This table lists the transverse speed of sound, longitudinal speed of sound, mean nearest-neighbour distance and Poisson's ratio of 9 crystals with the half-Heusler structure. All values were calculated with LDA in CP2K 2026.2.

```json
[
  {"crystal": "RbKTe", "transverse speed of sound (km/s)": 1.417, "longitudinal speed of sound (km/s)": 2.8, "mean nearest-neighbour distance (Å)": 3.5282, "Poisson's ratio": 0.321},
  {"crystal": "MnCoS", "transverse speed of sound (km/s)": 1.809, "longitudinal speed of sound (km/s)": 5.6, "mean nearest-neighbour distance (Å)": 2.2923, "Poisson's ratio": 0.442},
  {"crystal": "InNiSb", "transverse speed of sound (km/s)": 2.087, "longitudinal speed of sound (km/s)": 4.3, "mean nearest-neighbour distance (Å)": 2.6588, "Poisson's ratio": 0.343},
  {"crystal": "TiCoBi", "transverse speed of sound (km/s)": 2.413, "longitudinal speed of sound (km/s)": 4.7, "mean nearest-neighbour distance (Å)": 2.5567, "Poisson's ratio": 0.323},
  {"crystal": "ZrCoAs", "transverse speed of sound (km/s)": 3.421, "longitudinal speed of sound (km/s)": 6.2, "mean nearest-neighbour distance (Å)": 2.4787, "Poisson's ratio": 0.276},
  {"crystal": "TiNiGe", "transverse speed of sound (km/s)": 3.696, "longitudinal speed of sound (km/s)": 6.6, "mean nearest-neighbour distance (Å)": 2.3936, "Poisson's ratio": 0.268},
  {"crystal": "TiCoAs", "transverse speed of sound (km/s)": 3.735, "longitudinal speed of sound (km/s)": 6.7, "mean nearest-neighbour distance (Å)": 2.3779, "Poisson's ratio": 0.277},
  {"crystal": "CaMgSi", "transverse speed of sound (km/s)": 3.967, "longitudinal speed of sound (km/s)": 6.6, "mean nearest-neighbour distance (Å)": 2.8778, "Poisson's ratio": 0.220},
  {"crystal": "TiNiSi", "transverse speed of sound (km/s)": 4.398, "longitudinal speed of sound (km/s)": 7.7, "mean nearest-neighbour distance (Å)": 2.3642, "Poisson's ratio": 0.260}
]
```

The transverse speed of sound spans a range from 1.417 km/s for RbKTe to 4.398 km/s for TiNiSi. Compare the longitudinal speed of sound with the transverse speed of sound. On the whole, a higher longitudinal speed of sound comes with a higher transverse speed of sound. Take MnCoS and InNiSb. The longitudinal speed of sound of MnCoS is higher, 5.6 km/s against 4.3 km/s. But its transverse speed of sound is lower, 1.809 km/s against 2.087 km/s. The mean transverse speed of sound is 3.560 km/s for the 4 crystals that contain titanium. It is 2.540 km/s for all the others.